## Distance to the site's neighbours and substitution energy for point defects in crystals that contain iodine

Below are 9 point defects in crystals that contain iodine with their distance to the site's neighbours and substitution energy. All values come from MACE-MPA-0+D3(BJ) calculations run in MACE.

```
crystal    crystal structure                                                                 defect  mean distance to neighbours (Å)  substitution energy (eV)
Sb2SeSI2              P2_1/m                                             Ti-doped, cell of 24 atoms                             2.37                     -1.65
PbI2               CdI2 type  Ga-doped, −0.75% biaxial strain in the (0001) plane, cell of 27 atoms                             3.15                      1.01
BiSI                    Pnma                                             Hf-doped, cell of 24 atoms                             2.44                     -1.95
Rb2IBr                P4/mmm                                             Se-doped, cell of 32 atoms                             3.35                      1.98
TiIN                    Pmmn                                             Cl-doped, cell of 24 atoms                             2.49                     -0.89
MnPbI4                  R-3m                                             Br-doped, cell of 24 atoms                             2.78                     -0.33
Cs2SnI5Br               I4mm                                             Nb-doped, cell of 36 atoms                             2.75                     -0.52
SbSI                    Pnma                                             Cl-doped, cell of 24 atoms                             2.79                     -0.36
ZrTiI2N2                Pmm2                                             Se-doped, cell of 24 atoms                             2.67                      0.96
```

Se-doped Rb2IBr has the highest substitution energy, at 1.98 eV. Hf-doped BiSI has the lowest, at -1.95 eV. Crystals with a higher substitution energy mostly have a larger distance to the site's neighbours as well.

Se-doped ZrTiI2N2 and Cl-doped SbSI break the pattern. Se-doped ZrTiI2N2 has the higher substitution energy, 0.96 eV to -0.36 eV, but its distance to the site's neighbours is smaller, 2.67 Å to 2.79 Å. Crystals that contain sulfur (3 of them) average -1.32 eV in substitution energy, compared with 0.37 eV for the remaining entries. Defect energies are given for neutral defects, with atoms exchanged with the pure elements.